The table holds 8 crystals that contain lithium with their band gap and effective hole mass, all calculated with PBEsol using VASP 6.6.1.

| crystal | structure | band gap (eV) | hole mass (mₑ) |
|---|---|---|---|
| LiSbSe2 | P3m1 | 0.378 | 0.07 |
| Li3P | P6/mmm | 0.873 | 0.66 |
| SrLi2Nb2O7 | Cmcm | 1.770 | 2.45 |
| LiYTi2O6 | Pmn2_1 | 2.861 | 1.69 |
| LiCSN | P6_3mc | 4.164 | 1.58 |
| Li2MgC2O6 | R-3 | 4.462 | 3.97 |
| Li4TaNbVBiO12 | R3 | 1.585 | 2.06 |
| NaLi5Sb2 | P3m1 | 0.573 | 0.42 |

As a rough rule, a larger band gap comes with a larger effective hole mass in these crystals. I note LiCSN as an exception. Against SrLi2Nb2O7, it has the larger band gap (4.164 eV against 1.770 eV), while its effective hole mass is smaller (1.58 mₑ against 2.45 mₑ). Li2MgC2O6 has the largest band gap in the table (4.462 eV), and LiSbSe2 has the smallest band gap (0.378 eV).